## Table of distance to the site's neighbours and substitution energy for point defects in crystals that contain gold

This table gives distance to the site's neighbours and substitution energy for 8 point defects in crystals that contain gold. The values are not measured. They were calculated with PBEsol, using GPAW.

| crystal | crystal structure | defect | mean distance to neighbours (Å) | substitution energy (eV) |
|---|---|---|---|---|
| InAuTe2 | R3m | Pt-doped, cell of 28 atoms | 2.579 | -0.015 |
| YScGaAu | P-43m | Ti-doped, cell of 32 atoms | 2.748 | 0.820 |
| Ti2CoAuGe2 | Pmn2_1 | Ag-doped, cell of 24 atoms | 2.773 | 0.475 |
| GaInAu | half-Heusler | Pb-doped, cell of 24 atoms | 2.819 | 0.471 |
| Au | bcc | Hf-doped, cell of 32 atoms | 2.835 | -1.832 |
| LuInAu2 | Heusler | Mg-doped, cell of 32 atoms | 2.856 | -0.472 |
| ZrAu2 | I4/mmm | Cu-doped, cell of 27 atoms | 2.860 | 0.816 |
| LiAuSn2 | P-3m1 | Cd-doped, cell of 36 atoms | 2.949 | 0.727 |

There is no clear trend linking the substitution energy to the distance to the site's neighbours in this set of crystals. The largest distance to the site's neighbours in the table belongs to Cd-doped LiAuSn2 (2.949 Å), and the smallest to Pt-doped InAuTe2 (2.579 Å). All defects here carry no charge. Their energies refer to atoms exchanged with the pure elements.